# Films that contain sulfur: band gap, mean nearest-neighbour distance, electron affinity and ionisation energy

Listed: band gap, mean nearest-neighbour distance, electron affinity and ionisation energy of 15 films that contain sulfur. All values were calculated with PBEsol in CP2K 2026.2.

| crystal | crystal structure | film | band gap (eV) | mean nearest-neighbour distance (Å) | electron affinity (eV) | ionisation energy (eV) |
|---|---|---|---|---|---|---|
| CsCSN(100) | Pnma | 4.1 Å | 4.33 | 1.781 | 1.5 | 5.84 |
| BaSnS2(010) | – | 12 Å, Ba at the surface | 1.67 | 2.727 | 2.1 | 3.75 |
| RbYS2(11-20) | R-3m | 4.1 Å | 2.93 | 2.769 | 2.2 | 5.14 |
| BaSrSn2S4(010) | – | 12 Å, Sr at the surface | 1.61 | 2.709 | 2.5 | 4.11 |
| LaYS3(11-20) | P3m1 | 9.0 Å | 2.13 | 2.669 | 2.7 | 4.85 |
| Li2Cu4S3(001) | – | 8 Å, Li at the surface | 0.32 | 2.327 | 2.8 | 3.08 |
| BaCaSn2S4(010) | – | 12 Å, Ca at the surface | 1.67 | 2.691 | 2.8 | 4.44 |
| SnPbSeS(11-20) | R3m | 4.3 Å | 1.33 | 2.706 | 3.3 | 4.66 |
| Cu4Ag2S3(001) | – | 8 Å, Ag at the surface | 0.48 | 2.305 | 3.5 | 3.94 |
| PbS(001) | rock salt | 9.0 Å | 0.93 | 2.906 | 3.6 | 4.48 |
| SnPbTeS(100) | Pmmn | 4.4 Å | 0.87 | 2.761 | 3.6 | 4.45 |
| Pb2SeS(100) | Pmn2_1 | 6.4 Å | 0.47 | 2.731 | 4.0 | 4.44 |
| Ge4SnTe2S3(11-20) | R3m | 8.1 Å | 0.83 | 2.561 | 4.0 | 4.81 |
| GeS2(110) | I-42d | 13.8 Å | 1.91 | 2.204 | 4.4 | 6.33 |
| TiSnS4(110) | Imma | 5.1 Å | 0.57 | 2.361 | 5.6 | 6.15 |

No tendency linking the mean nearest-neighbour distance to the ionisation energy can be made out from these values. Mean nearest-neighbour distance: maximum for PbS(001) (2.906 Å), minimum for CsCSN(100) (1.781 Å).